**Calculated density and density of states near the Fermi level of crystals that contain palladium**

The density and density of states near the Fermi level in this table belong to 20 crystals that contain palladium and result from calculations with PBE in VASP 6.6.1. The mean atomic mass is not a result of the calculations. It follows directly from the formula.

```
crystal,structure,mean atomic mass (u),density (g/cm³),DOS within 0.2 eV of the Fermi level (states/eV per atom)
CoPdRuSi6,Imm2,48,5.54,0.23
CoPdO2,R-3m,49,7.77,0.20
Cs2CuPdF6,Fm-3m,55,5.63,0.41
PdS2,I4_1/amd,57,4.28,0.74
Al3Pd2,P-3m1,59,6.00,0.24
ZrPdSi2,Pmn2_1,63,6.63,0.28
Fe3Co2Pd,P-3m1,65,8.74,1.08
V2FePd,P4/mmm,66,8.44,1.07
LiZnPd2,Heusler,71,8.53,0.18
PdRuSi,P-62m,79,9.19,0.88
MnFe3Pd4,I4/mmm,81,9.55,0.89
NiPd,Pmmn,83,10.32,1.61
LiMgHgPd,F-43m,85,8.11,0.36
Y2InPdGe4,P4/mmm,86,7.05,0.50
Ni4PdPt,R-3m,89,11.04,1.74
MnPd2Ru,Pmmm,92,10.49,1.12
PdPtTe2Se2,Pm,119,8.59,0.41
TaPdGe,P4/nmm,120,11.57,0.67
Pd3Pt2,Immm,142,15.33,1.99
LiPdPt6,P4/mmm,160,17.75,1.07
```

You can see a tendency for the density of states near the Fermi level to be higher where the density is higher. The tendency breaks for LiZnPd2 and PdS2. With 8.53 g/cm³ against 4.28 g/cm³, the density of LiZnPd2 is higher, yet its density of states near the Fermi level (0.18 states/eV per atom) is lower than that of PdS2 (0.74 states/eV per atom). V2FePd (8.44 g/cm³) and LiZnPd2 (8.53 g/cm³) hardly differ in density. Their density of states near the Fermi level values, 1.07 states/eV per atom and 0.18 states/eV per atom, differ clearly. The density of states near the Fermi level is highest for Pd3Pt2, at 1.99 states/eV per atom, and lowest for LiZnPd2, at 0.18 states/eV per atom.